The numbers in this table are calculated, not measured: maximum atomic spin moment, mean nearest-neighbour distance, band gap and layer spacing for 6 sheets that contain chlorine, from rev-vdW-DF2 runs in VASP.

| crystal | form | max. spin moment of an atom (μB) | mean nearest-neighbour distance (Å) | band gap (eV) | layer spacing (Å) |
|---|---|---|---|---|---|
| CrClO | 2 layers | 2.8 | 2.0907 | 0.63 | 7.773 |
| Cr3AlCl4O4 | 2 layers | 2.8 | 2.0727 | 0.82 | 7.771 |
| Fe2AsCl | 4 layers | 2.3 | 2.4247 | 0.00 | 6.040 |
| Ni3BrCl5 | 2 layers | 1.4 | 2.3987 | 0.57 | 5.817 |
| Fe2PCl | 4 layers | 2.2 | 2.3165 | 0.00 | 5.702 |
| CrPCl | 2 layers | 2.4 | 2.3526 | 0.00 | 5.552 |

There is a general tendency for a larger mean nearest-neighbour distance to come with a smaller band gap. Not every pair follows it. For Ni3BrCl5 the mean nearest-neighbour distance is 2.3987 Å and for Fe2PCl it is 2.3165 Å, but the band gap of Ni3BrCl5 (0.57 eV) is larger than that of Fe2PCl (0.00 eV). The mean nearest-neighbour distance of Fe2AsCl is largest in the table at 2.4247 Å, while that of Cr3AlCl4O4 is smallest at 2.0727 Å.